### Table of change in volume per atom, gap between filled and empty levels and distance to the site's neighbours for arsenic-doped crystals that contain phosphorus

The table lists the change in volume per atom, gap between filled and empty levels and distance to the site's neighbours of 12 arsenic-doped crystals that contain phosphorus, calculated with PBEsol in VASP.

\begin{tabular}{lrrrrr}
\hline
crystal & crystal structure & defect & change in volume (\%) & gap between filled and empty levels (eV) & mean distance to neighbours (Å) \\
\hline
In2PO5 & P-1 & As-doped, cell of 32 atoms & 6.1 & 0.087 & 2.229 \\
Cs3P2Cl9 & P-3m1 & As-doped, cell of 28 atoms & 1.0 & 1.998 & 2.375 \\
TaNbP2 & Cm & As-doped, cell of 24 atoms & 0.8 & 0.000 & 2.567 \\
TlPbPS4 & Pnma & As-doped, cell of 28 atoms & 0.7 & 1.516 & 2.178 \\
BaCd2P2 & P-3m1 & As-doped, cell of 30 atoms & 0.6 & 0.647 & 2.732 \\
LiMgP & half-Heusler & As-doped, cell of 48 atoms & 0.6 & 1.352 & 2.626 \\
AlGaIn4P6 & P3m1 & As-doped, cell of 36 atoms & 0.6 & 0.667 & 2.496 \\
GaIn3P4 & Amm2 & As-doped, +2.25\% biaxial strain in the (001) plane, cell of 32 atoms & 0.5 & 0.371 & 2.584 \\
PtP2 & Pa-3 & As-doped, cell of 48 atoms & 0.5 & 1.117 & 2.405 \\
GaAlP2 & R3m & As-doped, +4.5\% biaxial strain in the (0001) plane, cell of 28 atoms & 0.4 & 0.809 & 2.488 \\
GaP & R-3m & As-doped, +0.75\% biaxial strain in the (0001) plane, cell of 28 atoms & 0.4 & 0.687 & 2.420 \\
NiSi3P4 & Fmm2 & As-doped, +0.75\% biaxial strain in the (110) plane, cell of 32 atoms & 0.4 & 0.000 & 2.378 \\
\hline
\end{tabular}

The gap between filled and empty levels and the distance to the site's neighbours show no clear relation in this table.